The table below lists the density, volume per atom and Fermi velocity of 8 crystals of space group P4mm that contain ruthenium, all calculated with r2SCAN in the unnamed code.

```
crystal,density (g/cm³),volume per atom (Å³),mean Fermi velocity (×10⁵ m/s)
CuRuMo2,10.43,14.20,2.7
AlCuIrRu,12.17,13.09,2.9
TiIrRuW,14.48,15.05,3.0
TiNbPtRu,11.67,15.55,3.8
TiTaRhRu,11.89,15.12,3.9
TiCuRuW,11.49,14.32,4.1
AlRhRuMo,9.77,13.90,5.0
IrRuSiGe,12.13,13.48,5.6
```

At the top stands TiNbPtRu, whose volume per atom of 15.55 Å³ is the largest in the table. At the other end lies AlCuIrRu, at 13.09 Å³. No clear link between Fermi velocity and volume per atom emerges from these rows.